Results for point defects in crystals that contain selenium: distance to the site's neighbours, maximum gap near the Fermi level and change in volume per atom

Using GPAW 26.7.0 with PBE+D3(BJ), we computed the distance to the site's neighbours, maximum gap near the Fermi level and change in volume per atom of 11 point defects in crystals that contain selenium. The table gives the values.

| crystal | crystal structure | defect | mean distance to neighbours (Å) | max. gap near the Fermi level (eV) | change in volume (%) |
|---|---|---|---|---|---|
| SnSeS | Cm | Te-doped, cell of 27 atoms | 2.88 | 0.626 | 1.4 |
| W3MoTe4Se4 | Pmm2 | Bi-doped, cell of 24 atoms | 2.87 | 0.562 | 0.3 |
| BiSeI | Pnma | 12.5% As | 2.81 | 1.241 | -0.5 |
| Se | P3_121 | Cl-doped, +3% biaxial strain in the (0001) plane, cell of 27 atoms | 2.76 | 0.375 | -0.5 |
| WMoSeS3 | P3m1 | 3.7% P | 2.44 | 0.544 | -0.5 |
| Mo2TeSe3 | P3m1 | Sb-doped, cell of 24 atoms | 2.78 | 0.523 | -0.7 |
| Hf2SeS3 | P3m1 | Sc-doped, −1.5% biaxial strain in the (0001) plane, cell of 24 atoms | 2.55 | 0.347 | -1.4 |
| WMoTeSe3 | P3m1 | 16.7% P | 2.43 | 0.202 | -1.5 |
| ZrHfSe2S2 | P3m1 | N-doped, cell of 24 atoms | 2.06 | 0.267 | -1.8 |
| InSe | R3m | Zn-doped, cell of 28 atoms | 2.52 | 0.209 | -2.0 |
| Ga4In4Se7S | P3m1 | 25% Zn | 2.41 | 0.312 | -2.6 |

Crystals with a larger maximum gap near the Fermi level mostly had a larger change in volume per atom as well, though not in every case. The trend did not hold for Ga4In4Se7S with 25% Zn and WMoTeSe3 with 16.7% P: Ga4In4Se7S with 25% Zn had the larger maximum gap near the Fermi level (0.312 eV, against 0.202 eV for WMoTeSe3 with 16.7% P), but its change in volume per atom, -2.6 %, was smaller than that of WMoTeSe3 with 16.7% P, -1.5 %.